Using SIESTA 5.4.2 at the PBEsol level, I obtained the shear modulus and lattice parameter a for 7 crystals of the Cu3Au type, as tabulated below.

```
crystal  shear modulus (GPa)   a (Å)
NaIn3                     13  4.6470
NaZn3                     28  4.0401
InCu3                     42  3.8084
Al3Cu                     47  3.8825
PdPt3                     74  3.9009
NiPd3                     77  3.7910
Ni3Pt                    110  3.6007
```

Of all entries, Ni3Pt has the highest shear modulus (110 GPa) and NaIn3 the lowest (13 GPa). Across the table, the lattice parameter a and the shear modulus broadly move in opposite directions. An exception: PdPt3 has a larger lattice parameter a than InCu3 (3.9009 Å against 3.8084 Å), yet its shear modulus of 74 GPa is higher than the 42 GPa of InCu3.